This table gives the gap between filled and empty levels and defect formation energy of 10 selenium vacancies. The values are results of calculations with r2SCAN+D3(BJ) in GPAW 26.7.0.

\begin{tabular}{lrrrr}
\hline
crystal & crystal structure & defect & gap between filled and empty levels (eV) & defect formation energy (eV) \\
\hline
WMoSe4 & P-6m2 & Se vacancy (next to 3 W), cell of 23 atoms & 0.67 & 3.359 \\
Mo2Se3S & P3m1 & Se vacancy (site 3 of 3), cell of 23 atoms & 0.09 & 3.174 \\
W4Se3S5 & Cm & Se vacancy (site 2 of 3), cell of 23 atoms & 0.56 & 3.163 \\
Mo4Se5S3 & Cm & Se vacancy (site 2 of 5), cell of 23 atoms & 0.32 & 2.970 \\
MoSeS & P-3m1 & Se vacancy, cell of 23 atoms & 0.07 & 2.952 \\
PtSnSe2S2 & P2/m & Se vacancy, cell of 23 atoms & 0.26 & 2.131 \\
SnSe2 & CdI2 type & Se vacancy, cell of 26 atoms & 0.00 & 2.067 \\
TiSnSeS3 & P3m1 & Se vacancy, cell of 23 atoms & 0.14 & 1.527 \\
SbSeI & Pnma & Se vacancy, cell of 23 atoms & 1.60 & 1.472 \\
SiSe2 & P2\_1/c & Se vacancy (site 4 of 4), cell of 23 atoms & 2.39 & 1.263 \\
\hline
\end{tabular}

At the top of the range lies the Se vacancy in SiSe2, with a gap between filled and empty levels of 2.39 eV. At the bottom lies the Se vacancy in SnSe2, with 0.00 eV. Here the defect formation energy does not follow the gap between filled and empty levels in any clear way. The 6 crystals that contain sulfur have a mean gap between filled and empty levels of 0.24 eV. For the others, the mean is 1.17 eV. All defects considered here are neutral. Energies are given for atoms exchanged with the pure elements.